**Crystals that contain niobium: formation energy, mean nearest-neighbour distance and density of states near the Fermi level**

The table lists the formation energy, mean nearest-neighbour distance and density of states near the Fermi level of 18 crystals that contain niobium, all calculated with PBEsol in VASP 6.6.1.

| crystal | formation energy (eV/atom) | mean nearest-neighbour distance (Å) | DOS within 0.2 eV of the Fermi level (states/eV per atom) |
|---|---|---|---|
| SrNbAl2O6 (R32) | −2.750 | 1.9490 | 0.484 |
| K2NbCuO4 (P-6m2) | −1.641 | 2.0839 | 0.188 |
| NbMoCN (R3m) | −0.560 | 2.1296 | 0.391 |
| Ba2NbRuO6 (P4/mmm) | −2.538 | 2.1480 | 0.323 |
| Ta2Nb2C3 (I4/mmm) | −0.631 | 2.1588 | 0.392 |
| Nb2RuWC4 (Pmm2) | −0.098 | 2.1960 | 0.414 |
| Zr2Nb3CN4 (Immm) | −1.344 | 2.2073 | 0.405 |
| NbWPC (Pmma) | −0.223 | 2.2414 | 0.493 |
| Li2Nb2Te3O3 (R3) | −1.273 | 2.2479 | 0.515 |
| Nb4Al2CN (P-3m1) | −0.716 | 2.3316 | 0.403 |
| NbS2 (rutile) | −0.954 | 2.4094 | 0.522 |
| NbWSi4 (F222) | −0.469 | 2.5278 | 0.441 |
| NbRu2Mo (P4mm) | 0.073 | 2.5715 | 1.135 |
| NbNiSi2Ge2 (C2) | −0.107 | 2.5779 | 0.691 |
| Nb2Cu3 (I4/mmm) | 0.163 | 2.5980 | 0.667 |
| Nb3Cu4 (I4/mmm) | 0.160 | 2.6059 | 0.678 |
| NbReSi2Ge2 (Cm) | −0.341 | 2.6367 | 0.241 |
| TiNbAl2 (I-4m2) | −0.332 | 2.7220 | 0.677 |

The calculated mean nearest-neighbour distance was largest for TiNbAl2 (2.7220 Å) and smallest for SrNbAl2O6 (1.9490 Å). The formation energy tended to follow the mean nearest-neighbour distance. Crystals whose mean nearest-neighbour distance was larger generally showed a higher formation energy. NbS2 and Nb2RuWC4 went against this. With a mean nearest-neighbour distance of 2.4094 Å, NbS2 exceeded Nb2RuWC4, at 2.1960 Å, yet the formation energy of NbS2 was −0.954 eV/atom and thus lower than the −0.098 eV/atom of Nb2RuWC4. A pair with nearly equal mean nearest-neighbour distance was Nb2RuWC4, at 2.1960 Å, and Zr2Nb3CN4, at 2.2073 Å. The formation energy was −0.098 eV/atom for the first and −1.344 eV/atom for the second.